## Minimum direct gap and mean nearest-neighbour distance of sheets that contain iodine

For 8 sheets that contain iodine, the following table gives the minimum direct gap and mean nearest-neighbour distance as calculated with PW91 in SIESTA.

| crystal | minimum direct gap (eV) | mean nearest-neighbour distance (Å) |
|---|---|---|
| BiI3 | 2.65 | 3.13 |
| AsI3 | 2.22 | 2.92 |
| YI3 | 3.02 | 3.04 |
| PI3 | 2.04 | 2.82 |
| SbI3 | 2.33 | 3.08 |
| YTeI | 2.46 | 3.06 |
| ScTeI | 1.78 | 2.92 |
| PbI2 | 2.93 | 3.29 |

No crystal here goes above the minimum direct gap of YI3, which is 3.02 eV, or below that of ScTeI, which is 1.78 eV. On the whole, crystals with a larger mean nearest-neighbour distance also have a larger minimum direct gap, though not every pair follows this. Not every crystal fits, though. BiI3 has a larger mean nearest-neighbour distance than YI3 (3.13 Å against 3.04 Å), yet a smaller minimum direct gap (2.65 eV against 3.02 eV).